**Calculated band gap, volume per atom and shortest interatomic distance of crystals that contain tellurium**

Calculations with PBEsol in the unnamed code give the band gap, volume per atom and shortest interatomic distance of the 9 crystals that contain tellurium listed in the table below.

```json
[
  {"crystal": "PtTe2", "structure": "P-3m1", "band gap (eV)": 0.0, "volume per atom (Å³)": 23.01, "shortest distance (Å)": 2.67},
  {"crystal": "AgInTe2", "structure": "chalcopyrite", "band gap (eV)": 0.1, "volume per atom (Å³)": 33.00, "shortest distance (Å)": 2.75},
  {"crystal": "PdTe", "structure": "NiAs type", "band gap (eV)": 0.0, "volume per atom (Å³)": 21.03, "shortest distance (Å)": 2.78},
  {"crystal": "MgTe", "structure": "wurtzite", "band gap (eV)": 2.4, "volume per atom (Å³)": 33.38, "shortest distance (Å)": 2.79},
  {"crystal": "WTe2", "structure": "Fm-3m", "band gap (eV)": 0.0, "volume per atom (Å³)": 23.66, "shortest distance (Å)": 2.85},
  {"crystal": "Bi2Te3", "structure": "tetradymite", "band gap (eV)": 0.2, "volume per atom (Å³)": 31.85, "shortest distance (Å)": 3.04},
  {"crystal": "Na2Te", "structure": "antifluorite", "band gap (eV)": 2.0, "volume per atom (Å³)": 31.70, "shortest distance (Å)": 3.14},
  {"crystal": "Tl5Te3", "structure": "I4/mcm", "band gap (eV)": 0.0, "volume per atom (Å³)": 30.65, "shortest distance (Å)": 3.15},
  {"crystal": "SrTe", "structure": "rock salt", "band gap (eV)": 1.6, "volume per atom (Å³)": 36.05, "shortest distance (Å)": 3.30}
]
```

Bi2Te3 and Na2Te have nearly the same volume per atom, 31.85 Å³ and 31.70 Å³, but clearly different band gap: 0.2 eV for Bi2Te3 and 2.0 eV for Na2Te. A larger volume per atom mostly goes together with a larger band gap in this table, although some crystals depart from this. One departure from the rule is found in AgInTe2, whose volume per atom of 33.00 Å³ is larger than the 31.70 Å³ of Na2Te, while its band gap of 0.1 eV is smaller than the 2.0 eV of Na2Te. The band gaps here come from PBEsol, which usually gives values smaller than measured ones.